Below are the band gap, lattice parameter c and density of 6 crystals of space group I4_1/a, obtained from TM calculations in VASP. Unlike the other columns, the mean atomic mass comes from the formula, not from the calculations.

```
crystal  band gap (eV)  mean atomic mass (u)  c (Å)  density (g/cm³)
AuSn4            0.000                134.36  13.00            9.010
LuNbS4           0.746                 66.02  13.61            5.028
LaNbSe4          0.900                 91.28  15.09            5.393
LaNbS4           1.413                 60.01  14.40            4.054
LaNbO4           4.253                 49.30  11.56            5.842
ZrHfO4           4.349                 55.62  10.40            8.283
```

The band gap broadly decreases as the mean atomic mass increases across the table. One departure from this trend concerns LaNbSe4 and LuNbS4. Although the mean atomic mass of LaNbSe4 is higher (91.28 u versus 66.02 u), its band gap is larger (0.900 eV versus 0.746 eV). No crystal in the table exceeds ZrHfO4 in band gap, at 4.349 eV, and none falls below AuSn4, at 0.000 eV.